The table collects the calculated formation energy and mean nearest-neighbour distance of 11 crystals that contain titanium, obtained with SevenNet-l3i5+D3(BJ) as implemented in SevenNet 0.13.0. The mean atomic mass listed in the table is obtained from the formula alone, not from the calculations.

```
crystal             structure  mean atomic mass (u)  formation energy (eV/atom)  mean nearest-neighbour distance (Å)
Sr2HfTiO6                P4mm                  49.8                      -3.337                                2.098
Lu2YTiO6                  R32                  58.3                      -3.272                                2.048
ZrTiO4                   P2_1                  33.8                      -3.198                                2.003
CaTiO3       cubic perovskite                  27.2                      -3.169                                2.091
Sr2TiSnO6                I4/m                  43.8                      -2.791                                2.103
BaTiAl2O6                 R32                  33.5                      -2.750                                1.926
PbTiO3                   P4mm                  60.6                      -2.370                                2.008
Ti3CO8                    R3m                  23.6                      -2.350                                1.623
Mg2TiSnO6                Pmm2                  31.1                      -2.279                                1.937
TiZn2SnO6                  R3                  39.3                      -1.991                                1.966
HfTiSi2N4O2                P1                  37.1                      -1.832                                1.739
```

The largest mean nearest-neighbour distance in the table is found for Sr2TiSnO6 (2.103 Å), and the smallest mean nearest-neighbour distance for Ti3CO8 (1.623 Å). An inverse relation between formation energy and mean nearest-neighbour distance is seen: the crystals with a higher formation energy mostly show a smaller mean nearest-neighbour distance. An exception to this tendency is provided by Sr2TiSnO6 and Lu2YTiO6: Sr2TiSnO6 has the higher formation energy of the two (-2.791 eV/atom against -3.272 eV/atom), yet its mean nearest-neighbour distance (2.103 Å) is larger than that of Lu2YTiO6 (2.048 Å). A further exception is given by TiZn2SnO6 and BaTiAl2O6: TiZn2SnO6 has the higher formation energy (-1.991 eV/atom against -2.750 eV/atom), yet its mean nearest-neighbour distance of 1.966 Å is larger than that of BaTiAl2O6 (1.926 Å).